The following 7 crystals that contain selenium are shown with effective hole mass, effective electron mass and band gap. The calculations used r2SCAN+D3(BJ) and were run in VASP 6.6.1. All calculations start from structures relaxed with PBE+D3(BJ). The mean atomic mass is fixed by the formula. It is not an output of the calculations.

| crystal | hole mass (mₑ) | electron mass (mₑ) | mean atomic mass (u) | band gap (eV) |
|---|---|---|---|---|
| Bi4Te3Se3 (P2/m) | 0.10 | 0.117 | 146 | 0.41 |
| HgPbTeSe (P6_3mc) | 0.54 | 0.384 | 154 | 0.57 |
| BiSbSe2S (R3m) | 0.29 | 0.238 | 104 | 0.53 |
| TeSe5 (C2) | 0.20 | 0.102 | 87 | 0.50 |
| GaInSeS (P6_3mc) | 0.30 | 0.155 | 74 | 1.00 |
| Al3Ga5Se6S2 (P3m1) | 0.44 | 0.627 | 60 | 1.30 |
| Al2Ga5InSe8 (P3m1) | 0.36 | 0.553 | 72 | 1.25 |

Crystals with a larger effective electron mass mostly have a larger band gap too. This does not hold for Bi4Te3Se3 and TeSe5. Bi4Te3Se3 has the larger effective electron mass of the two, 0.117 mₑ against 0.102 mₑ. Its band gap of 0.41 eV is smaller than the 0.50 eV of TeSe5. Of these crystals, Al3Ga5Se6S2 has the largest band gap, at 1.30 eV. Bi4Te3Se3 has the smallest band gap, at 0.41 eV.